All 9 nitrogen-doped crystals in the table were run with HSE06@PBE in GPAW, and the columns give maximum atomic spin moment and gap between filled and empty levels. The crystal structures had been relaxed with r2SCAN before these calculations.

```json
[
  {"crystal": "ZrO2", "crystal structure": "P4_2/nmc", "defect": "N-doped, cell of 24 atoms", "max. spin moment of an atom (μB)": 0.23, "gap between filled and empty levels (eV)": 1.696},
  {"crystal": "HfO2", "crystal structure": "P2_1/c", "defect": "N-doped, cell of 24 atoms", "max. spin moment of an atom (μB)": 0.23, "gap between filled and empty levels (eV)": 1.911},
  {"crystal": "YClO", "crystal structure": "P4/nmm", "defect": "N-doped, cell of 24 atoms", "max. spin moment of an atom (μB)": 0.26, "gap between filled and empty levels (eV)": 1.950},
  {"crystal": "Y2TaNbO8", "crystal structure": "C2", "defect": "N-doped, cell of 24 atoms", "max. spin moment of an atom (μB)": 0.25, "gap between filled and empty levels (eV)": 2.023},
  {"crystal": "LiGaO2", "crystal structure": "R-3m", "defect": "N-doped, cell of 28 atoms", "max. spin moment of an atom (μB)": 0.25, "gap between filled and empty levels (eV)": 2.097},
  {"crystal": "Li3AsO4", "crystal structure": "Pmn2_1", "defect": "N-doped, cell of 32 atoms", "max. spin moment of an atom (μB)": 0.29, "gap between filled and empty levels (eV)": 2.590},
  {"crystal": "GeSn3O8", "crystal structure": "Immm", "defect": "N-doped, cell of 24 atoms", "max. spin moment of an atom (μB)": 0.30, "gap between filled and empty levels (eV)": 2.624},
  {"crystal": "Ga3InO6", "crystal structure": "Cm", "defect": "N-doped, cell of 30 atoms", "max. spin moment of an atom (μB)": 0.31, "gap between filled and empty levels (eV)": 3.301},
  {"crystal": "LiBO2", "crystal structure": "P2_1/c", "defect": "N-doped, cell of 32 atoms", "max. spin moment of an atom (μB)": 0.30, "gap between filled and empty levels (eV)": 3.410}
]
```

There is a tendency for maximum atomic spin moment and gap between filled and empty levels to rise together: where the maximum atomic spin moment is larger, the gap between filled and empty levels is usually larger too. Against the tendency, N-doped YClO and N-doped LiGaO2 stand the other way round in gap between filled and empty levels: N-doped YClO has the larger maximum atomic spin moment (0.26 μB vs. 0.25 μB), but a gap between filled and empty levels of 1.950 eV, which is smaller than 2.097 eV.